Listed below are the bulk modulus and mean nearest-neighbour distance of 11 crystals that contain tungsten. All values were obtained from GFN1-xTB calculations in tblite 0.8.0.

| crystal | structure | bulk modulus (GPa) | mean nearest-neighbour distance (Å) |
|---|---|---|---|
| TaW7 | P2/m | 312 | 2.762 |
| TaW12Mo | P-1 | 292 | 2.774 |
| ZrWS4 | Pc | 66 | 2.465 |
| TaW2MoS8 | Pmm2 | 61 | 2.416 |
| TaW2MoS8 | P1 | 59 | 2.416 |
| TaWMo2S8 | Pmm2 | 58 | 2.432 |
| WMoSe2S2 | P3m1 | 56 | 2.483 |
| WSe2 | P6_3/mmc | 55 | 2.520 |
| NbWMo2S8 | Pmm2 | 54 | 2.428 |
| W2Mo2TeSe7 | P3m1 | 54 | 2.563 |
| WMoSe3S | P3m1 | 53 | 2.512 |

The data give no indication of a systematic dependence of the bulk modulus on the mean nearest-neighbour distance.